### Data on distance to the site's neighbours and density of states near the Fermi level for point defects in crystals that contain palladium

Calculations with r2SCAN in the unnamed plane-wave code give the distance to the site's neighbours and density of states near the Fermi level of 11 point defects in crystals that contain palladium, collected in the table.

```
crystal     crystal structure                      defect  mean distance to neighbours (Å)  DOS within 0.4 eV of the Fermi level (states/eV per atom)
Ti2Pd                  I4/mmm  Au-doped, cell of 27 atoms                           2.7591                                                       0.71
FePd4                    R-3m                    14.3% Cr                           2.7174                                                       0.96
In3Pd2                  P-3m1                    11.1% Pb                           2.8319                                                       0.28
InPd3                  I4/mmm  Pt-doped, cell of 32 atoms                           2.8310                                                       0.49
PdSe2                    Pa-3                    6.25% Sb                           2.6321                                                       0.53
PdTe                NiAs type                    12.5% Bi                           3.1173                                                       0.54
V2AuPdS4                P-3m1  Mn-doped, cell of 32 atoms                           2.2959                                                       0.42
Co2NiPdGe4                 Pm                      25% Cu                           2.4520                                                       0.34
FePd3              Cu3Au type                      25% Ni                           2.7253                                                       0.82
NiCuPd4Sn2               Pmmm                    12.5% Pt                           2.7764                                                       0.37
PdTe2               CdI2 type                     8.33% I                           2.8607                                                       0.48
```

Knowing the density of states near the Fermi level of a crystal in this table says little about its distance to the site's neighbours. With 0.96 states/eV per atom, FePd4 with 14.3% Cr shows the highest density of states near the Fermi level. In3Pd2 with 11.1% Pb shows the lowest, with 0.28 states/eV per atom.